### Calculated density and lattice parameter a for crystals of space group P6/mmm that contain iridium

The table below lists density and lattice parameter a for 14 crystals of space group P6/mmm that contain iridium. All values are calculated, using PET-OMat-S in UPET.

| crystal | density (g/cm³) | a (Å) |
|---|---|---|
| IrSn | 12.607 | 5.66 |
| LaIr3Si2 | 12.523 | 5.66 |
| BaTiIr6Si4 | 11.960 | 5.65 |
| BaZrIr6Si4 | 12.285 | 5.64 |
| BaHfIr6Si4 | 13.042 | 5.64 |
| BaNbIr6Si4 | 12.391 | 5.62 |
| BaTaIr6Si4 | 13.203 | 5.60 |
| CaZrIr6Si4 | 11.944 | 5.53 |
| LaLuIr6B4 | 15.213 | 5.51 |
| DyIr3B2 | 15.550 | 5.47 |
| DyLuIr6B4 | 15.780 | 5.46 |
| LuIr3B2 | 16.018 | 5.44 |
| LaIr5 | 16.835 | 5.39 |
| ThIr5 | 18.423 | 5.33 |

Crystals with a higher density mostly have a smaller lattice parameter a. It's a tendency, not a rule. IrSn and CaZrIr6Si4 go against this. IrSn has the higher density of the two (12.607 g/cm³ against 11.944 g/cm³), but its lattice parameter a is larger: 5.66 Å against 5.53 Å. I split the table. The 7 crystals that contain silicon average 5.62 Å in lattice parameter a. The remaining ones average 5.47 Å.